**Computed densities of states near the Fermi level, crystals that contain tantalum**

The table gives densities of states near the Fermi level for 11 crystals that contain tantalum, calculated with vdW-DF-cx in Quantum ESPRESSO. Relaxation of the structures was done first, with r2SCAN. Unlike the other columns, mean atomic mass follows from the formula alone.

```
crystal    structure  DOS within 0.2 eV of the Fermi level (states/eV per atom)  mean atomic mass (u)
TiTaAl6       P4/mmm                                                      0.280                  48.8
TaAl6Cu       P4/mmm                                                      0.518                  50.8
TaVN2           Pmm2                                                      0.093                  65.0
Ta2Mo2CN3       P3m1                                                      0.323                  76.0
TaWMoN3           R3                                                      0.489                  83.8
TiTaCu2        P-6m2                                                      1.018                  89.0
TaWMoP3           R3                                                      0.494                  92.3
ZrTaCu2        P-6m2                                                      0.626                  99.8
TaWMoAs3          R3                                                      0.586                 114.3
HfTaCu2        P-6m2                                                      0.823                 121.6
ScTa5          P-62m                                                      1.233                 158.3
```

A higher density of states near the Fermi level tends to go with a higher mean atomic mass, though not in every case. TiTaCu2 goes against this. Its density of states near the Fermi level is higher than that of TaWMoAs3 (1.018 states/eV per atom against 0.586 states/eV per atom), yet its mean atomic mass is lower (89.0 u against 114.3 u).